Calculations with PBEsol in VASP 6.6.1 gave the density, mean nearest-neighbour distance and formation energy listed here for 13 crystals that contain antimony. Unlike the other columns, the mean atomic mass was fixed by the formula alone.

```json
[
  {"crystal": "Na2SbPN4", "structure": "I-4", "density (g/cm³)": 4.06, "mean nearest-neighbour distance (Å)": 1.8919, "formation energy (eV/atom)": -0.34, "mean atomic mass (u)": 31.84},
  {"crystal": "B4SbAs5", "structure": "R3m", "density (g/cm³)": 5.57, "mean nearest-neighbour distance (Å)": 2.1141, "formation energy (eV/atom)": 0.06, "mean atomic mass (u)": 53.96},
  {"crystal": "Nb4SbAsN2", "structure": "Pc", "density (g/cm³)": 8.12, "mean nearest-neighbour distance (Å)": 2.2386, "formation energy (eV/atom)": -0.66, "mean atomic mass (u)": 74.54},
  {"crystal": "NbSbS4", "structure": "I-4", "density (g/cm³)": 3.42, "mean nearest-neighbour distance (Å)": 2.3308, "formation energy (eV/atom)": -0.38, "mean atomic mass (u)": 57.15},
  {"crystal": "FeNi2Sb", "structure": "Heusler", "density (g/cm³)": 9.43, "mean nearest-neighbour distance (Å)": 2.5645, "formation energy (eV/atom)": -0.01, "mean atomic mass (u)": 73.75},
  {"crystal": "In6Sb2AsP3", "structure": "P3m1", "density (g/cm³)": 5.29, "mean nearest-neighbour distance (Å)": 2.6073, "formation energy (eV/atom)": -0.11, "mean atomic mass (u)": 91.69},
  {"crystal": "Al2In2Sb3As", "structure": "Amm2", "density (g/cm³)": 4.98, "mean nearest-neighbour distance (Å)": 2.6294, "formation energy (eV/atom)": -0.11, "mean atomic mass (u)": 90.48},
  {"crystal": "Ge2BiSbTeSe4", "structure": "Cm", "density (g/cm³)": 6.36, "mean nearest-neighbour distance (Å)": 2.6734, "formation energy (eV/atom)": -0.21, "mean atomic mass (u)": 102.16},
  {"crystal": "AlGa2InSb4", "structure": "Amm2", "density (g/cm³)": 5.27, "mean nearest-neighbour distance (Å)": 2.6739, "formation energy (eV/atom)": -0.09, "mean atomic mass (u)": 96.04},
  {"crystal": "Lu3YNi4Sb4", "structure": "P-43m", "density (g/cm³)": 9.27, "mean nearest-neighbour distance (Å)": 2.6815, "formation energy (eV/atom)": -0.91, "mean atomic mass (u)": 111.30},
  {"crystal": "Li4Ag2BiSb", "structure": "P-4m2", "density (g/cm³)": 6.53, "mean nearest-neighbour distance (Å)": 2.8504, "formation energy (eV/atom)": -0.42, "mean atomic mass (u)": 71.78},
  {"crystal": "BaSrMg4Sb4", "structure": "P2/m", "density (g/cm³)": 4.36, "mean nearest-neighbour distance (Å)": 2.9771, "formation energy (eV/atom)": -0.76, "mean atomic mass (u)": 80.92},
  {"crystal": "In7Sb", "structure": "P-6m2", "density (g/cm³)": 7.40, "mean nearest-neighbour distance (Å)": 3.2891, "formation energy (eV/atom)": 0.02, "mean atomic mass (u)": 115.69}
]
```

A higher mean atomic mass tended to go with a larger mean nearest-neighbour distance. This did not hold for In6Sb2AsP3 and Li4Ag2BiSb. In6Sb2AsP3 had a higher mean atomic mass (91.69 u, against 71.78 u for Li4Ag2BiSb), and yet its mean nearest-neighbour distance was smaller: 2.6073 Å against 2.8504 Å.